**Crystals of space group C2: density, mean nearest-neighbour distance and band gap**

For 14 crystals of space group C2 we calculated the density, mean nearest-neighbour distance and band gap with PBE, running VASP, and the results are summarised below.

```
crystal,density (g/cm³),mean nearest-neighbour distance (Å),band gap (eV)
Au10SnBi,16.40,2.909,0.00
GaIn10Pb,7.20,3.293,0.00
In5Sb2As3,5.37,2.721,0.00
Ga2In2SbAs2P,5.12,2.512,0.00
Ga2In2As3P,5.04,2.487,0.00
Mg2WMoO8,4.75,1.860,3.34
In3B5N8,4.72,1.590,2.08
Al8Cu3Rh,4.66,2.516,0.00
Mg10InTl,3.36,3.153,0.00
Mg10GeBi,3.17,3.089,0.00
Mg10AlTl,2.92,3.101,0.00
Mg10AlBi,2.88,3.110,0.00
Al3B5N8,2.86,1.539,2.94
Ti3GeO8,1.99,1.789,3.45
```

On the whole, the band gap is smaller where the mean nearest-neighbour distance is larger. The tendency does not hold for Mg2WMoO8 against In3B5N8: the mean nearest-neighbour distance is larger for Mg2WMoO8 (1.860 Å against 1.590 Å), whereas its band gap is larger (3.34 eV against 2.08 eV). A second case of this kind involves Ti3GeO8 and Al3B5N8: with a mean nearest-neighbour distance of 1.789 Å against 1.539 Å, Ti3GeO8 has the larger mean nearest-neighbour distance of the two, but a band gap of 3.45 eV, which is larger than the 2.94 eV found for Al3B5N8. Of these crystals, GaIn10Pb has the largest mean nearest-neighbour distance, at 3.293 Å, whilst Al3B5N8 has the smallest mean nearest-neighbour distance, at 1.539 Å.

Calculations of this kind do not show whether all of these crystals can be made, and some exist only on paper.